### Crystals of space group Pnma that contain sulfur: density, band gap and volume per atom

PBEsol calculations in VASP 6.6.1 give the density, band gap and volume per atom of the 10 crystals of space group Pnma that contain sulfur listed here. Mean atomic masses are taken from the formulas, not from the calculations.

| crystal | density (g/cm³) | band gap (eV) | mean atomic mass (u) | volume per atom (Å³) |
|---|---|---|---|---|
| ZnBiS | 6.43 | 0.0 | 102.1 | 26.4 |
| LaLuS3 | 5.80 | 2.1 | 82.0 | 23.5 |
| ZnSbS | 4.85 | 0.0 | 73.1 | 25.0 |
| La2S2O | 5.35 | 2.0 | 71.6 | 22.2 |
| Rb2S | 3.30 | 2.0 | 67.7 | 34.1 |
| CuSbS2 | 5.18 | 0.6 | 62.4 | 20.0 |
| ZnAsS | 4.36 | 0.0 | 57.5 | 21.9 |
| GeS | 4.42 | 0.8 | 52.3 | 19.7 |
| VS | 5.30 | 0.0 | 41.5 | 13.0 |
| ZnSO4 | 3.91 | 4.0 | 26.9 | 11.4 |

- Volume per atom and mean atomic mass tend to rise together, with a larger volume per atom mostly paired with a higher mean atomic mass.
- Compare Rb2S with LaLuS3: volume per atom 34.1 Å³ against 23.5 Å³, mean atomic mass 67.7 u against 82.0 u. The volume per atom of Rb2S is larger, and still its mean atomic mass is lower.
- In the series ZnAsS 21.9 Å³, ZnSbS 25.0 Å³, ZnBiS 26.4 Å³, one element moves down its group and the volume per atom rises at each step.